## Calculated distance to the site's neighbours and change in volume per atom of point defects in crystals that contain strontium

The following table gives calculated values of distance to the site's neighbours and change in volume per atom for 10 point defects in crystals that contain strontium. All values were obtained with PET-OMat-S in UPET.

\begin{tabular}{lrrrr}
\hline
crystal & crystal structure & defect & mean distance to neighbours (Å) & change in volume (\%) \\
\hline
SrCd & CsCl type & 12.5\% Zr & 3.13 & -5.7 \\
SrCo2As2 & I4/mmm & 10\% Si & 2.25 & -0.9 \\
Sr2SeS & P4/mmm & P-doped, cell of 32 atoms & 3.00 & -0.5 \\
Sr2CoReO6 & I4/m & 10\% Y & 2.75 & -0.4 \\
Sr2Ni2SiGe & Pmm2 & 12.5\% Fe & 2.32 & -0.1 \\
SrPd2AsP & P4mm & 16.7\% K & 3.36 & 0.0 \\
Sr2NiMoO6 & I4/m & Cu-doped, cell of 40 atoms & 2.09 & 0.1 \\
SrCaAsI & Pmm2 & 12.5\% Ag, +1\% biaxial strain in the (001) plane & 2.52 & 0.4 \\
SrB4S7 & Pmn2\_1 & K-doped, cell of 48 atoms & 3.35 & 0.9 \\
SrTiO3 & I4/mcm & Sc-doped, cell of 40 atoms & 2.07 & 1.6 \\
\hline
\end{tabular}

Of the crystals listed, Sc-doped SrTiO3 has the largest change in volume per atom, at 1.6 %, and SrCd with 12.5% Zr the smallest change in volume per atom, at -5.7 %. Within this set of crystals, the change in volume per atom does not appear to depend on the distance to the site's neighbours in any systematic way.